The table lists change in volume per atom, distance to the site's neighbours and substitution energy for 10 point defects in crystals that contain platinum. All values were calculated with r2SCAN in VASP.

```
crystal  crystal structure                      defect  change in volume (%)  mean distance to neighbours (Å)  substitution energy (eV)
AlPt3               I4/mcm  Pb-doped, cell of 32 atoms                  2.06                             2.86                      2.87
Pt                     hcp  Pd-doped, cell of 36 atoms                 -0.13                             2.79                     -0.07
TiPt3           Cu3Au type   W-doped, cell of 32 atoms                  0.29                             2.77                      3.67
PtSnSe4               Imma  In-doped, cell of 24 atoms                  1.49                             2.76                      0.23
PtIr7                 Cmmm  Pd-doped, cell of 32 atoms                 -0.12                             2.74                      0.16
PtSn2             fluorite  Al-doped, cell of 24 atoms                 -1.95                             2.69                     -0.76
CaPt2          cubic Laves  Cu-doped, cell of 24 atoms                 -0.69                             2.63                      0.97
Al2Pt         antifluorite  Ir-doped, cell of 24 atoms                 -0.27                             2.53                      0.55
KPt2S3                R-3m   P-doped, cell of 24 atoms                  0.56                             2.29                      0.99
PtO               P4_2/mmc  Cu-doped, cell of 32 atoms                 -0.94                             2.03                     -1.35
```

Compare the two ends. W-doped TiPt3 shows the highest substitution energy, 3.67 eV. Cu-doped PtO shows the lowest substitution energy, -1.35 eV. Look at change in volume per atom and substitution energy side by side. A larger change in volume per atom usually comes with a higher substitution energy. One exception is Pd-doped PtIr7 compared with Cu-doped CaPt2. The change in volume per atom of Pd-doped PtIr7 is larger (-0.12 % against -0.69 %). Its substitution energy, 0.16 eV, is still lower than the 0.97 eV of Cu-doped CaPt2. Neutral defects are considered. Atoms are exchanged with the pure elements when the energies are computed.